## Results for films with (100) faces that contain germanium: ionisation energy, minimum direct gap and electron affinity

Calculations were carried out with VASP at the LAK level for 6 films with (100) faces that contain germanium. The ionisation energy, minimum direct gap and electron affinity obtained are listed below. The calculations were based on structures relaxed in advance with r2SCAN.

```
crystal         crystal structure              film  ionisation energy (eV)  minimum direct gap (eV)  electron affinity (eV)
Li2GeO3(100)               Cmc2_1             9.7 Å                    6.56                    4.631                   1.938
Li2GePbS4(100)              I-42m            16.2 Å                    6.62                    2.447                   4.272
Si2Ge3Sn(100)              Pmn2_1   8.1 Å, H-capped                    4.76                    1.682                   3.081
GeO2(100)                  rutile             6.6 Å                    8.93                    3.309                   5.723
Si5Ge(100)                   Imm2   3.9 Å, H-capped                    5.31                    2.642                   2.673
Ge(100)                  P4_32_12  14.8 Å, H-capped                    5.06                    1.500                   3.558
```

The extremes of the ionisation energy are given by GeO2(100) with 8.93 eV at the upper end and by Si2Ge3Sn(100) with 4.76 eV at the lower end. A tendency is observed for the minimum direct gap to be larger where the ionisation energy is higher.

Li2GePbS4(100) goes against this: its ionisation energy is higher than that of Li2GeO3(100) (6.62 eV against 6.56 eV), yet its minimum direct gap is smaller (2.447 eV against 4.631 eV). The ionisation energy of Li2GeO3(100), 6.56 eV, is close to that of Li2GePbS4(100), 6.62 eV. The minimum direct gap, however, is 4.631 eV for Li2GeO3(100) and 2.447 eV for Li2GePbS4(100).